# Data set: crystals that contain tellurium and their mean nearest-neighbour distance and density

This exercise uses calculated data for 16 crystals that contain tellurium. The table gives mean nearest-neighbour distance and density, obtained with r2SCAN+SOC in VASP 6.6.1. The mean atomic masses require no calculation. They are taken from the formulas.

```
crystal              mean nearest-neighbour distance (Å)  density (g/cm³)  mean atomic mass (u)
BeTe (zinc blende)                                  2.45             4.99                    68
MgTe (zinc blende)                                  2.80             3.74                    76
MgTe (wurtzite)                                     2.80             3.74                    76
GeSnTeS (P4/mmm)                                    2.93             5.63                    88
ZnTe (zinc blende)                                  2.65             5.60                    96
Mg2HgTe2Se (I-4m2)                                  2.71             5.12                    97
GeTe (rock salt)                                    2.99             6.24                   100
MgCd4Te3Se2 (I-4m2)                                 2.73             5.27                   101
NbTe (NiAs type)                                    2.82             8.39                   110
GaInTe3 (R32)                                       2.86             6.18                   113
CdTe (zinc blende)                                  2.84             5.65                   120
SnTe (rock salt)                                    3.19             6.33                   123
MgPb4Te3Se2 (I-4m2)                                 2.95             5.80                   139
SnPbTe2 (P4/mmm)                                    3.23             7.18                   145
HgTe (zinc blende)                                  2.84             7.70                   164
PbTe (CsCl type)                                    3.45             8.82                   167
```

The largest mean nearest-neighbour distance in the table belongs to PbTe, at 3.45 Å. The smallest belongs to BeTe, at 2.45 Å. There is a general trend between the density and the mean nearest-neighbour distance. It is not strict, but a higher density mostly means a larger mean nearest-neighbour distance. NbTe and MgPb4Te3Se2 run against this tendency. Although NbTe has the higher density (8.39 g/cm³, compared with 5.80 g/cm³ for MgPb4Te3Se2), its mean nearest-neighbour distance of 2.82 Å is smaller than the 2.95 Å of MgPb4Te3Se2. We find the same kind of exception for ZnTe and MgTe (zinc blende). Here ZnTe has the higher density, 5.60 g/cm³ compared with 3.74 g/cm³. Its mean nearest-neighbour distance should then follow the tendency. Instead, the mean nearest-neighbour distance of ZnTe is smaller, at 2.65 Å compared with 2.80 Å for MgTe (zinc blende).